## Electron affinity, ionisation energy and minimum direct gap for a set of single layers

For 6 single layers we computed the electron affinity, ionisation energy and minimum direct gap at the HSE06 level in VASP. The results are given in the following table. Before these calculations, all structures were relaxed with PBEsol.

| crystal | electron affinity (eV) | ionisation energy (eV) | minimum direct gap (eV) |
|---|---|---|---|
| MgH2O2 | 1.090 | 5.756 | 4.666 |
| ZnCl2 | 2.458 | 8.736 | 6.303 |
| Tl2O | 3.816 | 5.213 | 1.398 |
| Ge2BrN | 4.034 | 5.294 | 1.614 |
| GaSBr | 4.492 | 6.922 | 2.506 |
| BiBrO | 4.498 | 7.893 | 4.063 |

As a rule of thumb for this table, the higher the ionisation energy, the larger the minimum direct gap, although the trend is not strict. One exception is GaSBr compared with MgH2O2: GaSBr has the higher ionisation energy of the two (6.922 eV against 5.756 eV), yet its minimum direct gap is smaller (2.506 eV against 4.666 eV). The highest ionisation energy in the table belongs to ZnCl2 (8.736 eV), and the lowest to Tl2O (5.213 eV).